Listed here are 7 crystals that contain rhodium together with their densities. The values were computed with PBEsol in VASP. The column for mean atomic mass is obtained from the formula of each crystal and not from the calculations.

```
crystal   structure  density (g/cm³)  mean atomic mass (u)
RhB2N3        P-3m1              6.4                  27.8
MnRh      CsCl type              9.8                  78.9
LaRh           Cmcm              8.9                 120.9
Rh3Ir    Cu3Au type             15.2                 125.2
TiRh3    Cu3Au type             10.8                  89.1
BaRh2P2      I4/mmm              7.0                  81.0
PtRh      rock salt             15.0                 149.0
```

Of all entries, Rh3Ir has the highest density (15.2 g/cm³) and RhB2N3 the lowest (6.4 g/cm³). A higher density mostly goes together with a higher mean atomic mass in this table. An exception is found in MnRh and LaRh: the density of MnRh is higher (9.8 g/cm³ against 8.9 g/cm³), but its mean atomic mass of 78.9 u is lower than the 120.9 u of LaRh. The volume per atom accounts for the density of LaRh falling below that of MnRh despite its heavier atoms: 22.6 Å³ for LaRh, against 13.4 Å³. As density equals mean atomic mass divided by volume per atom, the extra room more than offsets the additional mass.